The table lists the minimum direct gaps of 11 crystals that contain sodium, as calculated with SCAN in VASP. Prior to these calculations, the structures were relaxed with PBEsol. Mean atomic masses are taken from the formulas and are not results of the calculations.

```
crystal             minimum direct gap (eV)  mean atomic mass (u)
Na2TaNbO6 (Pm)                          2.7                 41.58
Na2TaNbO6 (Pmm2)                        2.6                 41.58
NaRhO2 (R-3m)                           2.1                 39.47
BaNaCeAsO6 (F-43m)                      2.0                 47.14
NaScO2 (I4_1/amd)                       4.1                 24.99
Na3Li3P2 (Pmmm)                         1.0                 18.97
BaNa4S2I2 (P4/mmm)                      2.3                 60.80
Na4BN2Cl (P4/mmm)                       1.3                 20.78
NaNbO3 (P4mm)                           3.1                 32.78
Na2MgGeO4 (Pmm2)                        0.7                 25.86
NaCl (rock salt)                        6.0                 29.22
```

In this table, minimum direct gap and mean atomic mass do not appear to be related in any clear way.